Below are 10 crystals that contain scandium. Their volume per atom, density and minimum direct gap were calculated with PBEsol. The program was the unnamed code.

```
crystal,structure,volume per atom (Å³),density (g/cm³),minimum direct gap (eV)
ScCuTe2,I-42d,29.376,5.140,1.10
YSc4BN6,P3m1,13.503,3.726,1.74
LaScO3,R-3c,13.031,5.909,4.05
ScBiO3,Pnma,12.895,7.776,2.82
KScHf2O6,I-42m,12.500,7.134,3.29
SrSc2TiO6,P4/mmm,12.332,4.328,0.26
ScAlN2,I-42d,12.239,3.390,2.65
ScTaO4,Cmmm,11.781,6.810,2.61
Sc3AlN4,Cmmm,10.492,4.310,0.17
LuScAl2O6,I-42m,9.546,6.434,3.04
```

ScCuTe2 has the largest volume per atom, with 29.376 Å³. LuScAl2O6 has the smallest, with 9.546 Å³. There is no clear link between the volume per atom and the minimum direct gap in this set. The volume per atom of SrSc2TiO6 is 12.332 Å³, close to the 12.239 Å³ of ScAlN2. Yet the minimum direct gap of SrSc2TiO6 is 0.26 eV, while that of ScAlN2 is 2.65 eV.